Calculated maximum shift of a host atom and defect formation energy of aluminium vacancies

We calculated the maximum shift of a host atom and defect formation energy of 12 aluminium vacancies with r2SCAN, using the unnamed plane-wave code, and the results are given below.

```json
[
  {"crystal": "GaAlP2", "crystal structure": "I-42d", "defect": "Al vacancy, cell of 31 atoms", "max. shift of a host atom (Å)": 0.072, "defect formation energy (eV)": 5.30},
  {"crystal": "Sc4AlN5", "crystal structure": "R-3m", "defect": "Al vacancy, cell of 39 atoms", "max. shift of a host atom (Å)": 0.123, "defect formation energy (eV)": 8.45},
  {"crystal": "ScAl3N4", "crystal structure": "Pm-3m", "defect": "Al vacancy, cell of 31 atoms", "max. shift of a host atom (Å)": 0.191, "defect formation energy (eV)": 7.39},
  {"crystal": "Ti3Al2Mo", "crystal structure": "P-3m1", "defect": "Al vacancy, cell of 53 atoms", "max. shift of a host atom (Å)": 0.278, "defect formation energy (eV)": 2.90},
  {"crystal": "Al2RuB6", "crystal structure": "R-3m", "defect": "Al vacancy, cell of 35 atoms", "max. shift of a host atom (Å)": 0.237, "defect formation energy (eV)": -2.12},
  {"crystal": "Mg2Al3GaO8", "crystal structure": "R-3m", "defect": "Al vacancy, cell of 27 atoms", "max. shift of a host atom (Å)": 0.255, "defect formation energy (eV)": 12.58},
  {"crystal": "MgAl2Cu", "crystal structure": "Cmcm", "defect": "Al vacancy, cell of 31 atoms", "max. shift of a host atom (Å)": 0.168, "defect formation energy (eV)": 1.76},
  {"crystal": "ScAlN2", "crystal structure": "Pna2_1", "defect": "Al vacancy, cell of 31 atoms", "max. shift of a host atom (Å)": 0.298, "defect formation energy (eV)": 9.55},
  {"crystal": "BaAl2", "crystal structure": "cubic Laves", "defect": "Al vacancy, cell of 23 atoms", "max. shift of a host atom (Å)": 0.211, "defect formation energy (eV)": 0.94},
  {"crystal": "ZrAl3", "crystal structure": "I4/mmm", "defect": "Al vacancy (site 2 of 3), cell of 39 atoms", "max. shift of a host atom (Å)": 0.105, "defect formation energy (eV)": 2.51},
  {"crystal": "TiAl6Mo", "crystal structure": "C2/m", "defect": "Al vacancy (next to 8 Al, 3 Mo and 1 Ti), cell of 23 atoms", "max. shift of a host atom (Å)": 0.206, "defect formation energy (eV)": 2.21},
  {"crystal": "Sc3Al2InN6", "crystal structure": "P3m1", "defect": "Al vacancy (site 2 of 2), cell of 47 atoms", "max. shift of a host atom (Å)": 0.163, "defect formation energy (eV)": 7.52}
]
```

For maximum shift of a host atom, the extremes were the Al vacancy in ScAlN2 at 0.298 Å and the Al vacancy in GaAlP2 at 0.072 Å. The values showed no evident connection between maximum shift of a host atom and defect formation energy.

All defects were treated as neutral, with energies referred to exchange of atoms with the pure elements.